I calculated maximum atomic spin moment, density of states near the Fermi level and degree of spin polarisation near the Fermi level for 13 crystals that contain vanadium with WC, using SIESTA. The results are collected in the table below. Before these calculations, I had relaxed the crystal structures with PBE+D3(BJ).

\begin{tabular}{lrrrr}
\hline
crystal & structure & max. spin moment of an atom (μB) & DOS within 0.2 eV of the Fermi level (states/eV per atom) & degree of spin polarisation (\%) \\
\hline
V2AsPS6 & Cm & 1.958 & 0.514 & 99.8 \\
V2SbAsS6 & Cm & 1.965 & 0.532 & 99.5 \\
VPtSe2S2 & P-3m1 & 1.476 & 0.488 & 74.8 \\
VPtS4 & P2/m & 1.155 & 0.431 & 73.0 \\
HfVSe2S2 & P-3m1 & 1.304 & 0.383 & 68.7 \\
VSnSe2S2 & P-3m1 & 1.412 & 0.574 & 67.4 \\
ZrVSe2S2 & P-3m1 & 1.298 & 0.426 & 63.5 \\
VPtSe4 & P2/m & 1.400 & 0.529 & 59.2 \\
HfVS4 & P-6m2 & 0.807 & 0.337 & 52.9 \\
VSnS4 & P-6m2 & 0.542 & 0.503 & 48.6 \\
VPtTe4 & P2/m & 1.722 & 0.636 & 48.3 \\
VWS4 & P-6m2 & 0.550 & 0.380 & 28.2 \\
VMoS4 & P-6m2 & 0.538 & 0.391 & 27.4 \\
\hline
\end{tabular}

On the whole, a larger maximum atomic spin moment goes with a higher density of states near the Fermi level in this table. An exception is HfVSe2S2: its maximum atomic spin moment (1.304 μB) is larger than that of VSnS4 (0.542 μB), yet its density of states near the Fermi level (0.383 states/eV per atom) is lower than that of VSnS4 (0.503 states/eV per atom).